In this exercise we work with 17 crystals that contain gallium, whose shear modulus, Fermi velocity and Poisson's ratio were computed at the PBEsol level in the unnamed code.

| crystal | shear modulus (GPa) | mean Fermi velocity (×10⁵ m/s) | Poisson's ratio |
|---|---|---|---|
| Ga2Pt (antifluorite) | 23 | 10.6 | 0.417 |
| GaAuPdSn (P3m1) | 15 | 8.9 | 0.433 |
| GaP (WC type) | 30 | 10.6 | 0.341 |
| AlGaAu (half-Heusler) | 28 | 11.5 | 0.375 |
| GaPt3 (Cu3Au type) | 94 | 3.5 | 0.332 |
| Sc2AlGa (P4/mmm) | 39 | 3.9 | 0.295 |
| LiGaAu (half-Heusler) | 4 | 8.8 | 0.467 |
| ZnGaAu (half-Heusler) | 10 | 12.1 | 0.448 |
| LiGa2 (fluorite) | 9 | 12.0 | 0.403 |
| GaAlAs2 (P4/mmm) | 23 | 7.0 | 0.380 |
| V2GaC (R3m) | 136 | 3.3 | 0.210 |
| HfZn2Ga (P4/mmm) | 75 | 7.2 | 0.240 |
| GaSb (rock salt) | 21 | 11.7 | 0.355 |
| ZnGaCuIr (I-4m2) | 59 | 7.2 | 0.358 |
| Ga2CoCu (Heusler) | 40 | 5.7 | 0.385 |
| TiGa2Ag (P4/mmm) | 56 | 4.9 | 0.298 |
| TaGa3 (I4/mmm) | 87 | 3.7 | 0.244 |

Next, set shear modulus against Fermi velocity. On the whole, the crystals with a higher shear modulus are those with a lower Fermi velocity. AlGaAu runs against this trend. Its shear modulus is higher than that of LiGaAu (28 GPa against 4 GPa), yet its Fermi velocity is higher (11.5 ×10⁵ m/s against 8.8 ×10⁵ m/s). Averaged over the 4 crystals that contain gold, the Fermi velocity comes to 10.3 ×10⁵ m/s, compared with 7.0 ×10⁵ m/s for the rest.